Surface energy, density of states near the Fermi level and work function of films with (101) faces

The table holds the surface energy, density of states near the Fermi level and work function of 11 films with (101) faces. All values are my own calculations with PBE, run in GPAW.

```
crystal	crystal structure	film	surface energy (J/m²)	DOS within 0.2 eV of the Fermi level (states/eV per atom)	work function (eV)
MoGe2(101)	I4/mmm	12.4 Å	1.53	0.538	4.8
Sc2Co(101)	I4/mcm	6.3 Å	1.33	1.198	3.4
NiRuSi4(101)	P4/mmm	6.4 Å	1.06	0.439	5.0
CaCo2As2(101)	I4/mmm	11.2 Å	0.99	0.711	4.5
LaCo2Ge2(101)	I4/mmm	11.4 Å	1.38	0.909	4.4
CoSn2(101)	I4/mcm	4.2 Å	0.78	1.087	4.4
W2B(101)	I4/mcm	7.3 Å	3.34	0.583	4.3
Sn(101)	I4_1/amd	17.0 Å	0.41	0.534	4.0
BaMn2P2(101)	I4/mmm	7.3 Å	1.12	0.800	3.8
FeNi(101)	P4/mmm	4.1 Å	2.14	1.137	4.8
CuRh2(101)	I4/mcm	7.3 Å	1.18	1.603	4.5
```

The density of states near the Fermi level and the surface energy appear unrelated here. In this set the surface energy is lowest for Sn(101) (0.41 J/m²) and highest for W2B(101) (3.34 J/m²).